# Calculated values of degree of spin polarisation near the Fermi level and maximum atomic spin moment, crystals of space group R32

The table lists the degree of spin polarisation near the Fermi level and maximum atomic spin moment of 6 crystals of space group R32, calculated with SCAN in VASP. Geometries come from a prior relaxation with PBEsol.

\begin{tabular}{lrr}
\hline
crystal & degree of spin polarisation (\%) & max. spin moment of an atom (μB) \\
\hline
LaFe2PbO6 & 19.96 & 3.46 \\
LaFe2SbO6 & 34.28 & 3.83 \\
TiAl2BiO6 & 100.00 & 0.97 \\
VAlO3 & 100.00 & 1.86 \\
Co5Pd & 65.28 & 1.90 \\
LaFe2BiO6 & 35.33 & 3.79 \\
\hline
\end{tabular}

Ranked by maximum atomic spin moment, the crystals largely fall in the reverse order in degree of spin polarisation near the Fermi level, but the match is not exact. Compare LaFe2SbO6 and LaFe2PbO6: the maximum atomic spin moment is 3.83 μB for LaFe2SbO6 and 3.46 μB for LaFe2PbO6, so LaFe2SbO6 has the larger maximum atomic spin moment. Its degree of spin polarisation near the Fermi level is nevertheless higher, at 34.28 % against 19.96 %.